Below are the band gaps of 8 crystals that contain tellurium. The values are results of PBE+D3(BJ) calculations carried out with the unnamed code. The mean atomic mass given in the table is obtained from the formula, not from the calculations. Calculations with PBE+D3(BJ) usually underestimate band gaps compared with measured values.

\begin{tabular}{lrrr}
\hline
crystal & structure & mean atomic mass (u) & band gap (eV) \\
\hline
Bi4Te3 & R-3m & 174.10 & 0.03 \\
AlTlTeO2 & R3m & 78.19 & 0.00 \\
MoTe2 & P2\_1/m & 117.05 & 0.00 \\
SnTe & P4/mmm & 123.16 & 0.00 \\
LiInTe2 & chalcopyrite & 94.24 & 1.53 \\
HgTe & P3\_121 & 164.09 & 0.44 \\
BiTe & rock salt & 168.29 & 0.00 \\
ZnTe & zinc blende & 96.49 & 1.29 \\
\hline
\end{tabular}

A clear trend of the band gap with the mean atomic mass is not found for these crystals.